**Comparing crystals that contain tungsten by minimum direct gaps**

Using HSE06 in VASP 6.6.1, we calculated the minimum direct gaps of 8 crystals that contain tungsten, and the results are collected in the table below. The structures used here come from an earlier relaxation with rev-vdW-DF2, a different method from the one used for the values. The mean atomic mass is given by the formula of each crystal, not by the calculations.

| crystal | structure | mean atomic mass (u) | minimum direct gap (eV) |
|---|---|---|---|
| WS2 | R3m | 82.65 | 2.37 |
| WMoSe2S2 | P3m1 | 83.64 | 1.84 |
| WMo3Se8 | P-6m2 | 91.95 | 1.74 |
| W2Mo2TeSe7 | P3m1 | 103.33 | 1.22 |
| WMoTe2SeS | P3m1 | 107.67 | 1.31 |
| WMoTe3S | P3m1 | 115.77 | 0.79 |
| W2Mo2Te5Se3 | P3m1 | 119.54 | 1.02 |
| WMoTe4 | Pmmn | 131.70 | 1.27 |

The minimum direct gap and the mean atomic mass pull in opposite directions for most of these crystals, a larger minimum direct gap generally coming with a lower mean atomic mass. One pair that breaks the pattern is WMoTe4 and WMoTe3S. Although WMoTe4 has a larger minimum direct gap (1.27 eV, compared with 0.79 eV for WMoTe3S), its mean atomic mass is higher (131.70 u, compared with 115.77 u).

Of all the crystals here, WS2 has the largest minimum direct gap, at 2.37 eV, and WMoTe3S the smallest minimum direct gap, at 0.79 eV. Among the 5 crystals that contain tellurium, the mean minimum direct gap comes to 1.12 eV, whereas the other crystals average 1.98 eV.